Summary of calculated outward shift of the neighbours, defect formation energy and gap between filled and empty levels in point defects in crystals that contain nitrogen

For 6 point defects in crystals that contain nitrogen, the table gives the outward shift of the neighbours, defect formation energy and gap between filled and empty levels. These are calculated values, obtained with r2SCAN+rVV10 in the unnamed code.

```
crystal,crystal structure,defect,mean outward shift of neighbours (Å),defect formation energy (eV),gap between filled and empty levels (eV)
Sc3Ga2InN6,P3m1,"Sc-on-In antisite, cell of 48 atoms",-0.03,-4.54,1.46
Zr2TiSnN4Cl4,Fmm2,"Ti-on-Zr antisite, cell of 36 atoms",-0.05,0.73,1.69
Y3Sc4InN8,Pmmm,"N vacancy (next to 4 Sc and 2 Y), cell of 31 atoms",0.08,4.03,0.00
Sc3Al3GaIn4BN12,P3,"N vacancy (site 1 of 8), cell of 23 atoms",0.50,4.34,0.00
Sc2InN3,P-3m1,"In-on-Sc antisite (site 3 of 3), cell of 48 atoms",0.04,4.57,1.14
ScAl3Ga2N6,Cm,"N vacancy (site 3 of 6), cell of 35 atoms",-0.02,5.53,0.29
```

In general, crystals with a larger gap between filled and empty levels have a smaller outward shift of the neighbours, although the relation is only approximate. Compare the In-on-Sc antisite in Sc2InN3 and the N vacancy in ScAl3Ga2N6. The gap between filled and empty levels is larger for the In-on-Sc antisite in Sc2InN3 (1.14 eV against 0.29 eV), but the outward shift of the neighbours of the In-on-Sc antisite in Sc2InN3 is larger (0.04 Å against −0.02 Å), contrary to the trend.